This section reports the mean nearest-neighbour distance and energy above the bulk of 10 single layers. The values were computed at the PBE+D3(BJ) level using VASP.

```
crystal      mean nearest-neighbour distance (Å)  energy above the bulk (J/m²)
ZrTiS6                                      2.29                          0.43
ZrHf3TeSe7                                  2.69                          0.43
TaNbMo2O11                                  1.81                          0.47
VSn2Se3S3                                   2.50                          0.38
Hf2Sn2Se5S3                                 2.61                          0.37
Hf2TaSeS5                                   2.51                          0.45
Cu2Sb2Se5                                   2.66                          0.47
Zr2Hf3S10                                   2.54                          0.40
IrAsI                                       2.56                          0.83
TiSnSeS3                                    2.49                          0.39
```

In this table, the energy above the bulk and the mean nearest-neighbour distance show no clear relation. The 6 crystals that contain sulfur have a mean energy above the bulk of 0.40 J/m². For the others, the mean is 0.55 J/m².